**Crystals that contain aluminium: calculated volume per atom, effective electron mass and band gap**

For 10 crystals that contain aluminium I calculated the volume per atom, effective electron mass and band gap with PBEsol, using VASP. The results are in the table.

\begin{tabular}{lrrr}
\hline
crystal & volume per atom (Å³) & electron mass (mₑ) & band gap (eV) \\
\hline
Al2GaIn2SbAs4 (Cm) & 26.079 & 0.03 & 0.4 \\
Al5BiSb4 (R3m) & 29.837 & 0.06 & 0.9 \\
Al2GaSb3 (I-4m2) & 29.105 & 0.07 & 0.7 \\
AlCuSe2 (I-42d) & 21.335 & 0.11 & 0.9 \\
AlGa4N5 (R3m) & 11.186 & 0.19 & 2.0 \\
MgAl2Ga2CdO8 (Imm2) & 10.533 & 0.29 & 2.8 \\
SrAlInO4 (R3m) & 13.335 & 0.30 & 1.7 \\
Al2GaN3 (P-3m1) & 8.659 & 0.35 & 2.8 \\
Y2ScAlGa4N8 (C2/m) & 10.900 & 0.50 & 1.3 \\
MgZrAlIr (F-43m) & 16.345 & 1.21 & 1.0 \\
\hline
\end{tabular}

The volume per atom and the band gap tended to move in opposite directions: where the volume per atom was larger, the band gap was mostly smaller. This did not hold for Al5BiSb4 compared with Al2GaIn2SbAs4. With a larger volume per atom of 29.837 Å³ against 26.079 Å³, Al5BiSb4 still had a larger band gap, 0.9 eV against 0.4 eV. I split the table into the 3 crystals that contain antimony and the remainder. The mean band gap was 0.7 eV for the first group and 1.8 eV for the second.